The substitution energy and gap between filled and empty levels in this table belong to 6 arsenic-doped crystals that contain oxygen and result from calculations with r2SCAN+D3(BJ)-ATM in the unnamed code.

```
crystal    crystal structure                      defect  substitution energy (eV)  gap between filled and empty levels (eV)
Mg3Nb6O11              P-3m1  As-doped, cell of 40 atoms                     6.285                                       0.0
TiO2                    Pnma  As-doped, cell of 24 atoms                     7.203                                       0.1
SiO2                P4_2/mnm  As-doped, cell of 24 atoms                     7.500                                       0.0
CaO                rock salt  As-doped, cell of 32 atoms                     8.351                                       0.0
ZrSiO4              I4_1/amd  As-doped, cell of 48 atoms                     9.423                                       1.3
MgAl2O4                 Cmcm  As-doped, cell of 70 atoms                    11.252                                       1.5
```

Sort the table by gap between filled and empty levels, and the substitution energy mostly increases along with it. Compare As-doped TiO2 and As-doped CaO: the gap between filled and empty levels is 0.1 eV for As-doped TiO2 and 0.0 eV for As-doped CaO, while the substitution energy is 7.203 eV and 8.351 eV. So As-doped TiO2 has the larger gap between filled and empty levels but a lower substitution energy. The defect energies assume neutral defects and atoms exchanged with the pure elements.